The table below lists the effective electron mass, mean nearest-neighbour distance and effective hole mass of 11 crystals that contain tantalum. All values were calculated with r2SCAN+D3(BJ) in the unnamed code.

| crystal | electron mass (mₑ) | mean nearest-neighbour distance (Å) | hole mass (mₑ) |
|---|---|---|---|
| Na2Li2TaNb3O12 (R3) | 1.481 | 1.95 | 2.639 |
| Ca2TaSbO6 (I4/m) | 0.569 | 2.10 | 0.369 |
| TaBiC2 (P6_3mc) | 0.514 | 2.12 | 0.472 |
| TaCu3Se4 (P-43m) | 1.043 | 2.43 | 0.623 |
| ScZrTaO6 (P4_2nm) | 1.478 | 2.01 | 2.014 |
| LiTaO2 (P6_3/mmc) | 1.624 | 2.10 | 0.659 |
| Ta3SbO10 (Pmm2) | 0.581 | 1.92 | 1.882 |
| TaAgO3 (Fd-3m) | 0.448 | 2.10 | 1.135 |
| Ta3NbO10 (Pm) | 0.671 | 1.89 | 2.051 |
| Sc2TaVO8 (I-4) | 3.418 | 1.87 | 2.196 |
| NaTaO2 (P6_3/mmc) | 1.147 | 2.18 | 0.662 |

Crystals with a larger effective hole mass tend to have a smaller mean nearest-neighbour distance. The tendency does not hold for NaTaO2 and Ca2TaSbO6: NaTaO2 has the larger effective hole mass, 0.662 mₑ against 0.369 mₑ, but a larger mean nearest-neighbour distance, 2.18 Å against 2.10 Å. The mean nearest-neighbour distance ranges from 1.87 Å for Sc2TaVO8 to 2.43 Å for TaCu3Se4.